**Calculated density, formation energy and volume per atom of crystals that contain antimony**

I run PBE+D3(BJ) calculations in VASP 6.6.1 for 15 crystals that contain antimony, and the table shows the resulting density, formation energy and volume per atom. The mean atomic mass is taken from the formula, not from the calculations.

| crystal | density (g/cm³) | mean atomic mass (u) | formation energy (eV/atom) | volume per atom (Å³) |
|---|---|---|---|---|
| Bi3SbTe6 (Pm) | 7.590 | 151.4 | -0.2017 | 33.1 |
| BiSb7Te12 (R3m) | 6.795 | 129.6 | -0.1404 | 31.7 |
| GaInBi4Sb2Te12 (Pm) | 7.333 | 139.8 | -0.1886 | 31.6 |
| Sb2Te3 (Pnma) | 6.572 | 125.3 | -0.0790 | 31.6 |
| BiSb5Te6 (P3m1) | 6.954 | 131.9 | -0.1267 | 31.5 |
| InSbTe3 (C2/m) | 6.678 | 123.9 | -0.1849 | 30.8 |
| RuSbBr6 (P-31m) | 4.733 | 87.8 | -0.6073 | 30.8 |
| Bi3SbTe3Se2S (Cm) | 7.296 | 132.2 | -0.2588 | 30.1 |
| In2Sb2Te5Se (Pm) | 6.598 | 119.0 | -0.2211 | 30.0 |
| Sb3AsTe5Se (Cm) | 6.570 | 115.7 | -0.0506 | 29.2 |
| Sb2Te2Se (Cm) | 6.560 | 115.5 | -0.1181 | 29.2 |
| GaSbTeSe2 (Cm) | 6.233 | 95.4 | -0.2517 | 25.4 |
| Sb4SeS5 (Cm) | 5.012 | 72.6 | -0.3311 | 24.1 |
| KNbSb2O6 (P4mm) | 4.950 | 47.2 | -1.7396 | 15.8 |
| Nb2SbAsO8 (Pm) | 4.670 | 42.5 | -2.0137 | 15.1 |

The density ranges from 4.670 g/cm³ for Nb2SbAsO8 up to 7.590 g/cm³ for Bi3SbTe6. Crystals with a higher density mostly have a higher mean atomic mass as well, though not without exception.

InSbTe3 and Sb2Te3 go against this: InSbTe3 has the higher density (6.678 g/cm³ against 6.572 g/cm³), yet its mean atomic mass is lower, 123.9 u against 125.3 u. RuSbBr6 has a mean atomic mass of 87.8 u and Nb2SbAsO8 one of 42.5 u, although their density is almost the same (4.733 g/cm³ and 4.670 g/cm³).

Whether all of these crystals can be made is not something these calculations show, and some exist only on paper.